## Density, maximum zone-centre phonon frequency without LO shift, minimum optical phonon frequency and volume per atom of crystals of space group P2/m

For 7 crystals of space group P2/m, we calculated the density, maximum zone-centre phonon frequency without LO shift, minimum optical phonon frequency and volume per atom with PBEsol, using VASP. The results are collected in the table below.

\begin{tabular}{lrrrr}
\hline
crystal & density (g/cm³) & max. phonon at Γ, no LO shift (cm⁻¹) & min. optical phonon at Γ (cm⁻¹) & volume per atom (Å³) \\
\hline
LiAg2 & 7.784 & 349 & 57.32 & 15.8 \\
GaInAg2O4 & 7.275 & 624 & 70.69 & 13.2 \\
TaNbW2 & 16.173 & 249 & 140.42 & 16.5 \\
Y2ScBN4 & 5.044 & 693 & -649.78 & 11.9 \\
AuBiTe4 & 8.419 & 162 & 33.17 & 30.1 \\
Ti2SiGe & 5.500 & 354 & 99.80 & 14.8 \\
Nb2O5 & 4.599 & 807 & -191.93 & 13.7 \\
\hline
\end{tabular}

The volume per atom ranges from 11.9 Å³ for Y2ScBN4 to 30.1 Å³ for AuBiTe4. In most cases, the crystal with the higher maximum zone-centre phonon frequency without LO shift has the smaller volume per atom. Compare Nb2O5 and GaInAg2O4: Nb2O5 has a higher maximum zone-centre phonon frequency without LO shift, 807 cm⁻¹ against 624 cm⁻¹, and still its volume per atom of 13.7 Å³ is larger than the 13.2 Å³ of GaInAg2O4. By convention, the table lists imaginary phonon frequencies as negative numbers. If any appear, the structure in its present form is not stable.